### Screening of crystals of three elements by density and volume per atom

For this screening we calculated the density and volume per atom of 19 crystals of three elements using optB88-vdW as implemented in SIESTA 5.4.2, and the results are collected in the table. One column, the mean atomic mass, is simply worked out from the formula rather than calculated.

```json
[
  {"crystal": "V2Ir3Ru3 (R-3m)", "density (g/cm³)": 14.6, "mean atomic mass (u)": 122.7, "volume per atom (Å³)": 13.967},
  {"crystal": "HfTiN (Cmmm)", "density (g/cm³)": 9.5, "mean atomic mass (u)": 80.1, "volume per atom (Å³)": 13.966},
  {"crystal": "PdBiSe (P2_13)", "density (g/cm³)": 9.1, "mean atomic mass (u)": 131.5, "volume per atom (Å³)": 24.031},
  {"crystal": "PtReSe4 (P2/m)", "density (g/cm³)": 8.8, "mean atomic mass (u)": 116.2, "volume per atom (Å³)": 21.901},
  {"crystal": "NiPdSi2 (Pmmn)", "density (g/cm³)": 6.8, "mean atomic mass (u)": 55.3, "volume per atom (Å³)": 13.502},
  {"crystal": "HgCdSe2 (P3m1)", "density (g/cm³)": 6.7, "mean atomic mass (u)": 117.7, "volume per atom (Å³)": 29.395},
  {"crystal": "Nb4P2O (P-6m2)", "density (g/cm³)": 6.6, "mean atomic mass (u)": 64.2, "volume per atom (Å³)": 16.039},
  {"crystal": "In3As2N (P3m1)", "density (g/cm³)": 5.6, "mean atomic mass (u)": 84.7, "volume per atom (Å³)": 25.144},
  {"crystal": "NaNbO2 (P6_3/mmc)", "density (g/cm³)": 5.5, "mean atomic mass (u)": 37.0, "volume per atom (Å³)": 11.127},
  {"crystal": "Cd2TeSe (R3m)", "density (g/cm³)": 5.5, "mean atomic mass (u)": 107.8, "volume per atom (Å³)": 32.775},
  {"crystal": "InAlN2 (P-4m2)", "density (g/cm³)": 5.3, "mean atomic mass (u)": 42.5, "volume per atom (Å³)": 13.268},
  {"crystal": "ZnSnSe2 (Imma)", "density (g/cm³)": 5.1, "mean atomic mass (u)": 85.5, "volume per atom (Å³)": 27.760},
  {"crystal": "CdSnS2 (P4mm)", "density (g/cm³)": 4.9, "mean atomic mass (u)": 73.8, "volume per atom (Å³)": 24.988},
  {"crystal": "Al4CuRh (I422)", "density (g/cm³)": 4.9, "mean atomic mass (u)": 45.7, "volume per atom (Å³)": 15.649},
  {"crystal": "CoNiSi4 (P4/mmm)", "density (g/cm³)": 4.8, "mean atomic mass (u)": 38.3, "volume per atom (Å³)": 13.339},
  {"crystal": "CuScO2 (P6_3/mmc)", "density (g/cm³)": 4.5, "mean atomic mass (u)": 35.1, "volume per atom (Å³)": 12.907},
  {"crystal": "Mg2Zn3O5 (Imm2)", "density (g/cm³)": 4.4, "mean atomic mass (u)": 32.5, "volume per atom (Å³)": 12.241},
  {"crystal": "GePbCl4 (R-3m)", "density (g/cm³)": 4.4, "mean atomic mass (u)": 70.3, "volume per atom (Å³)": 26.689},
  {"crystal": "TiMoS4 (P-6m2)", "density (g/cm³)": 4.0, "mean atomic mass (u)": 45.3, "volume per atom (Å³)": 18.838}
]
```

The mean atomic mass and the volume per atom follow each other fairly well. A higher mean atomic mass usually means a larger volume per atom. Compare V2Ir3Ru3 with GePbCl4: the mean atomic mass is higher for V2Ir3Ru3 (122.7 u against 70.3 u), while the volume per atom is smaller (13.967 Å³ against 26.689 Å³). HfTiN and TiMoS4 break the pattern as well: HfTiN has the higher mean atomic mass (80.1 u against 45.3 u), yet its volume per atom is smaller than that of TiMoS4 (13.966 Å³ against 18.838 Å³). At the top of the range, the volume per atom of Cd2TeSe is largest, at 32.775 Å³. At the bottom sits NaNbO2, with 11.127 Å³. Splitting the table helps here: crystals that contain cadmium (3 of them) average 29.053 Å³ in volume per atom, the remaining ones 17.523 Å³.